# Crystals of three elements: longitudinal speed of sound and Debye temperature

For 8 crystals of three elements, longitudinal speed of sound and Debye temperature were calculated with MACE-MPA-0 using MACE 0.3.16. The results are given below.

| crystal | structure | longitudinal speed of sound (km/s) | elastic Debye temperature (K) |
|---|---|---|---|
| CoNi2Mo2 | I4mm | 5.5 | 362 |
| CoPd3Si8 | Pmmm | 5.4 | 212 |
| CoIrSi2 | Pmc2_1 | 5.5 | 419 |
| Al4GaSb5 | Cm | 4.5 | 258 |
| LiGaSe2 | I-42d | 3.7 | 239 |
| AlAg6Pb | Pmm2 | 3.0 | 166 |
| TiTaW2 | P4mm | 4.4 | 291 |
| PbZrO3 | cubic perovskite | 5.8 | 417 |

Of all entries, PbZrO3 shows the highest longitudinal speed of sound (5.8 km/s) and AlAg6Pb the lowest (3.0 km/s). Where the longitudinal speed of sound is higher, the Debye temperature is usually higher too. The tendency does not hold for CoPd3Si8 compared with TiTaW2. With longitudinal speed of sound values of 5.4 km/s and 4.4 km/s, their Debye temperatures are 212 K and 291 K, so the Debye temperature of CoPd3Si8 is lower. With almost equal longitudinal speed of sound values, 5.5 km/s for CoNi2Mo2 and 5.4 km/s for CoPd3Si8, the two differ clearly in Debye temperature: 362 K against 212 K.